### Calculated volume per atom and Fermi velocity for crystals with the zinc-blende structure

Below are 8 crystals with the zinc-blende structure. We calculated their volume per atom and Fermi velocity with MS2, using GPAW.

| crystal | volume per atom (Å³) | mean Fermi velocity (×10⁵ m/s) |
|---|---|---|
| NbGe | 24.308 | 3.4 |
| AgSe | 25.311 | 5.2 |
| AgS | 22.613 | 4.7 |
| TaC | 13.836 | 7.2 |
| LiO | 10.827 | 1.6 |
| GePb | 31.142 | 8.2 |
| PdTe | 26.131 | 7.7 |
| AgTe | 29.640 | 6.2 |

GePb has the largest volume per atom in the table, with 31.142 Å³. LiO has the smallest volume per atom, with 10.827 Å³. As a rule, a higher Fermi velocity comes with a larger volume per atom. There may be exceptions.

Take TaC and NbGe. The Fermi velocity of TaC is higher (7.2 ×10⁵ m/s vs. 3.4 ×10⁵ m/s), but its volume per atom is smaller (13.836 Å³ vs. 24.308 Å³). This goes against the trend. Going down a group gives this series: AgS 22.613 Å³, AgSe 25.311 Å³, AgTe 29.640 Å³. The volume per atom grows with every step.